Listed below are 13 films that contain oxygen with their electron affinity, band gap and ionisation energy, as computed with r2SCAN+D3(BJ) in VASP. The crystal structures were relaxed beforehand with PBEsol, a different method from the one used for these values.

\begin{tabular}{lrrrrr}
\hline
crystal & crystal structure & film & electron affinity (eV) & band gap (eV) & ionisation energy (eV) \\
\hline
SiO2(100) & P4\_32\_12 & 7.6 Å & 2.0 & 6.52 & 8.47 \\
Al2O3(0001) & – & 9 Å, Al at the surface & 1.3 & 5.69 & 7.03 \\
MgSiO3(100) & – & 12 Å, O at the surface & 2.8 & 5.32 & 8.08 \\
GeO2(0001) & P3\_221 & 7.6 Å & 5.4 & 3.23 & 8.64 \\
Bi2SO2(101) & I4/mmm & 10.9 Å & 2.8 & 2.05 & 4.89 \\
SnSiO4(010) & Cmmm & 12.9 Å & 5.6 & 2.03 & 7.59 \\
LaBiTeO2(101) & – & 8 Å, La at the surface & 0.8 & 1.56 & 2.40 \\
Bi2TeO2(101) & – & 8 Å, Bi at the surface & 3.0 & 1.25 & 4.27 \\
BiSbTeO2(101) & – & 8 Å, Sb at the surface & 3.7 & 1.24 & 4.99 \\
BiAsTeO2(101) & – & 8 Å, As at the surface & 4.6 & 0.95 & 5.54 \\
LaZnSbO(100) & – & 8 Å, Sb at the surface & 2.3 & 0.77 & 3.07 \\
InCuO2(11-20) & P6\_3/mmc & 5.0 Å & 4.1 & 0.47 & 4.58 \\
La2Zn2BiSbO2(100) & – & 8 Å, Bi at the surface & 2.4 & 0.46 & 2.88 \\
\hline
\end{tabular}

In general, the band gap is larger where the ionisation energy is higher. Contrary to this tendency, the band gap of InCuO2(11-20) (0.47 eV) is smaller than that of LaBiTeO2(101) (1.56 eV), even though the ionisation energy of InCuO2(11-20) (4.58 eV) is higher than that of LaBiTeO2(101) (2.40 eV). The mean band gap is 4.62 eV for the 3 crystals that contain silicon and 1.77 eV for the rest.